For 11 crystals of four elements we calculated the elastic constant C44 and volume per atom with PET-OMAD-S, using UPET, and the results are collected in the table below.

```
crystal              C44 (GPa)  volume per atom (Å³)
Hf2Ti2C3N (R-3m)        192.65                10.923
Na2TiMoO6 (R3)           17.74                11.294
YAl2In2N5 (I-4m2)        40.75                13.719
AlIn2AsN2 (I-4m2)        28.10                16.834
MgZn4Hg3S8 (R3m)         20.31                21.753
Tl2Pt4P3I3 (P3m1)        21.94                22.796
Ca2SiSnP4 (I-4)          16.50                23.319
Mg2AlAgSe4 (I-42m)       20.31                25.097
Zn2CdHgSe4 (P3m1)        17.18                25.334
LiIn2AgSe4 (I-4)         20.02                26.543
Cs2SrSnCl6 (P4/mmm)       5.47                34.487
```

The volume per atom tends to run against the elastic constant C44, being smaller for most crystals whose elastic constant C44 is higher. Tl2Pt4P3I3 and Na2TiMoO6 run against this tendency. Although the elastic constant C44 of Tl2Pt4P3I3 is higher, 21.94 GPa as against 17.74 GPa, its volume per atom (22.796 Å³) is larger than that of Na2TiMoO6 (11.294 Å³).